The mean nearest-neighbour distance and density of states near the Fermi level of films with (0001) faces as calculated

Listed here are the mean nearest-neighbour distance and density of states near the Fermi level of 10 films with (0001) faces, each value calculated with PBEsol in GPAW.

```json
[
  {"crystal": "CdPb(0001)", "crystal structure": "–", "film": "12 Å, Cd at the surface", "mean nearest-neighbour distance (Å)": 3.329, "DOS within 0.2 eV of the Fermi level (states/eV per atom)": 0.453},
  {"crystal": "Rh3W(0001)", "crystal structure": "P6_3/mmc", "film": "4.3 Å", "mean nearest-neighbour distance (Å)": 2.511, "DOS within 0.2 eV of the Fermi level (states/eV per atom)": 1.331},
  {"crystal": "NbMo3(0001)", "crystal structure": "R-3m", "film": "4.6 Å", "mean nearest-neighbour distance (Å)": 2.469, "DOS within 0.2 eV of the Fermi level (states/eV per atom)": 1.228},
  {"crystal": "TaW2Mo4(0001)", "crystal structure": "–", "film": "13 Å, Ta at the surface", "mean nearest-neighbour distance (Å)": 2.632, "DOS within 0.2 eV of the Fermi level (states/eV per atom)": 0.792},
  {"crystal": "Mn3Sn(0001)", "crystal structure": "P6_3/mmc", "film": "4.2 Å", "mean nearest-neighbour distance (Å)": 2.507, "DOS within 0.2 eV of the Fermi level (states/eV per atom)": 1.357},
  {"crystal": "Sc3Al(0001)", "crystal structure": "P6_3/mmc", "film": "5.0 Å", "mean nearest-neighbour distance (Å)": 2.923, "DOS within 0.2 eV of the Fermi level (states/eV per atom)": 1.737},
  {"crystal": "Ga3Pt2(0001)", "crystal structure": "P-3m1", "film": "20.9 Å", "mean nearest-neighbour distance (Å)": 2.552, "DOS within 0.2 eV of the Fermi level (states/eV per atom)": 0.210},
  {"crystal": "CuS(0001)", "crystal structure": "P6_3/mmc", "film": "5.4 Å", "mean nearest-neighbour distance (Å)": 2.180, "DOS within 0.2 eV of the Fermi level (states/eV per atom)": 0.539},
  {"crystal": "NbVSi4(0001)", "crystal structure": "–", "film": "8 Å, Nb at the surface", "mean nearest-neighbour distance (Å)": 2.503, "DOS within 0.2 eV of the Fermi level (states/eV per atom)": 0.757},
  {"crystal": "CoNi2(0001)", "crystal structure": "P-3m1", "film": "12.0 Å", "mean nearest-neighbour distance (Å)": 2.433, "DOS within 0.2 eV of the Fermi level (states/eV per atom)": 1.274}
]
```

Knowing the mean nearest-neighbour distance of a crystal in this table tells little about its density of states near the Fermi level. Of the crystals listed, CdPb(0001) has the largest mean nearest-neighbour distance (3.329 Å) and CuS(0001) the smallest mean nearest-neighbour distance (2.180 Å). In mean nearest-neighbour distance, Rh3W(0001) and Ga3Pt2(0001) are almost equal, at 2.511 Å and 2.552 Å. In density of states near the Fermi level they are not, at 1.331 states/eV per atom and 0.210 states/eV per atom.